This table brings together 9 films with (100) faces and reports their surface energy and mean nearest-neighbour distance, which we compute with PET-MAD-S 1.6 in UPET 0.3.1.

| crystal | crystal structure | film | surface energy (J/m²) | mean nearest-neighbour distance (Å) |
|---|---|---|---|---|
| ZrBrCl(100) | P4/nmm | 9.3 Å | −0.441 | 2.577 |
| Mg2Zn3Te5(100) | Imm2 | 8.8 Å | 0.352 | 2.636 |
| CaZnBiF(100) | P4/nmm | 4.2 Å | 0.375 | 2.411 |
| ThSb2(100) | P4/nmm | 6.5 Å | 1.179 | 3.139 |
| ZrTe(100) | Pnma | 11.1 Å | 1.293 | 2.912 |
| NiPtGe2(100) | Pmn2_1 | 5.4 Å | 1.358 | 2.379 |
| Ru2AsP(100) | Pmn2_1 | 8.0 Å | 1.498 | 2.334 |
| TiAl2(100) | Cmmm | 9.8 Å | 1.894 | 2.728 |
| NbW2Si6(100) | C2/m | 12.0 Å | 2.088 | 2.556 |

- The mean nearest-neighbour distance and the surface energy show no clear relation in this table.
- Ru2AsP(100) has the smallest mean nearest-neighbour distance of the set and ThSb2(100) the largest, with 2.334 Å and 3.139 Å.
- ZrBrCl(100) and NbW2Si6(100) have nearly the same mean nearest-neighbour distance, 2.577 Å and 2.556 Å, but their surface energy differs clearly: −0.441 J/m² against 2.088 J/m².